# On the band gap and electron affinity of films with (110) faces

The following table gives the band gap and electron affinity of 8 films with (110) faces. Every value in it was calculated with LDA in Quantum ESPRESSO.

\begin{tabular}{lrrrr}
\hline
crystal & crystal structure & film & band gap (eV) & electron affinity (eV) \\
\hline
BP(110) & – & 8 Å, P at the surface & 0.4 & 5.4 \\
B5As2P3(110) & – & 8 Å, As at the surface & 0.3 & 5.1 \\
In2SbP(110) & – & 9 Å, P at the surface & 0.5 & 4.5 \\
AlSb(110) & zinc blende & 15.2 Å & 0.5 & 4.5 \\
InSb(110) & – & 9 Å, Sb at the surface & 0.7 & 4.1 \\
MgZnO2(110) & P4/mmm & 8.4 Å & 1.4 & 3.4 \\
ScAlN2(110) & P4/mmm & 6.4 Å & 1.3 & 2.5 \\
LiSi2N3(110) & Cmc2\_1 & 13.7 Å & 3.6 & 2.2 \\
\hline
\end{tabular}

Where the electron affinity is larger, the band gap is mostly smaller. Not every pair fits. For BP(110) and B5As2P3(110) the electron affinity is 5.4 eV and 5.1 eV, the band gap 0.4 eV and 0.3 eV, so BP(110) has the larger band gap in spite of its larger electron affinity. If we sort the table by electron affinity, LiSi2N3(110) comes at one end with 2.2 eV and BP(110) at the other with 5.4 eV.